### Effective electron mass and minimum direct gap of crystals that contain niobium: calculated values

For 6 crystals that contain niobium, the effective electron mass and minimum direct gap were computed at the PBEsol level with FLEUR. The values are given in the table. The geometries were taken from an earlier relaxation with PBE. Unlike the other columns, the mean atomic mass was derived from the formula rather than calculated.

| crystal | structure | electron mass (mₑ) | minimum direct gap (eV) | mean atomic mass (u) |
|---|---|---|---|---|
| TaNbAg2O6 | R-3 | 0.4 | 1.6 | 58.56 |
| NaNbS2 | P6_3/mmc | 0.6 | 1.3 | 45.00 |
| K2TaNbO6 | P4mm | 0.4 | 2.4 | 44.80 |
| Li2NbBiO6 | R-3 | 0.7 | 1.5 | 41.18 |
| Li2TaNbO6 | R-3 | 0.6 | 2.9 | 38.37 |
| KNbO3 | R3m | 0.9 | 3.3 | 36.00 |

The data showed a general tendency for the mean atomic mass to be lower where the minimum direct gap was larger. One deviation concerned TaNbAg2O6 and NaNbS2. Although TaNbAg2O6 had the larger minimum direct gap, with 1.6 eV against 1.3 eV, its mean atomic mass (58.56 u) was higher than that of NaNbS2 (45.00 u).